**Crystals that contain sulfur compared by volumes per atom**

Here we compare volumes per atom for 10 crystals that contain sulfur. The values come from calculations with PBE, run in VASP. Mean atomic mass needs no calculation. The formula alone gives it.

```json
[
  {"crystal": "LiS3 (Cu3Au type)", "mean atomic mass (u)": 25.8, "volume per atom (Å³)": 16.0},
  {"crystal": "NaS6 (P6/mmm)", "mean atomic mass (u)": 30.8, "volume per atom (Å³)": 27.1},
  {"crystal": "Na4AgS3 (P2/m)", "mean atomic mass (u)": 37.0, "volume per atom (Å³)": 31.1},
  {"crystal": "BeCdS4 (P-43m)", "mean atomic mass (u)": 41.6, "volume per atom (Å³)": 23.2},
  {"crystal": "CdS2O2 (I4/mmm)", "mean atomic mass (u)": 41.7, "volume per atom (Å³)": 17.9},
  {"crystal": "Ga2PdS3 (P-4m2)", "mean atomic mass (u)": 57.0, "volume per atom (Å³)": 18.8},
  {"crystal": "BeCd3S4 (P-4m2)", "mean atomic mass (u)": 59.3, "volume per atom (Å³)": 22.6},
  {"crystal": "CdS (I-43m)", "mean atomic mass (u)": 72.2, "volume per atom (Å³)": 33.2},
  {"crystal": "Nb2Sn2S (P-3m1)", "mean atomic mass (u)": 91.1, "volume per atom (Å³)": 21.3},
  {"crystal": "Au2TeS3 (F222)", "mean atomic mass (u)": 103.0, "volume per atom (Å³)": 22.8}
]
```

Volume per atom and mean atomic mass do not follow each other in any clear way in this set. Compare BeCdS4 with Au2TeS3. Their volume per atom values, 23.2 Å³ and 22.8 Å³, nearly match. Their mean atomic mass values, 41.6 u and 103.0 u, clearly do not. Volume per atom spans from 16.0 Å³ for LiS3 to 33.2 Å³ for CdS. So CdS has the largest volume per atom and LiS3 the smallest volume per atom.

Volumes from PBE are usually slightly larger than measured ones. So the densities come out slightly too low.